We begin with a table of 6 crystals of space group P6_3mc, giving the maximum zone-centre phonon frequency without LO shift, minimum optical phonon frequency and volume per atom of each as calculated with PBEsol in the program VASP.

\begin{tabular}{lrrr}
\hline
crystal & max. phonon at Γ, no LO shift (cm⁻¹) & min. optical phonon at Γ (cm⁻¹) & volume per atom (Å³) \\
\hline
Cd2SeS & 287.2 & 28.07 & 26.48 \\
LiCSN & 2219.3 & 22.98 & 20.31 \\
CaAlPO & 779.2 & 96.61 & 17.29 \\
ZnBeS2 & 619.4 & 69.35 & 16.69 \\
AgSnN & 456.6 & -41.63 & 15.91 \\
NbSiC2 & 705.5 & 83.55 & 12.17 \\
\hline
\end{tabular}

No crystal in the table exceeds the volume per atom of Cd2SeS, which is 26.48 Å³, and none falls below that of NbSiC2, which is 12.17 Å³. Setting the volume per atom against the minimum optical phonon frequency, we find no consistent pattern in these crystals. If we group together the 3 crystals that contain sulfur, their volumes per atom average 21.16 Å³. The other crystals average 15.12 Å³.

Before going further, check the phonon frequencies in the table for negative values. By convention these denote imaginary frequencies, which show that the structure is not stable as it stands.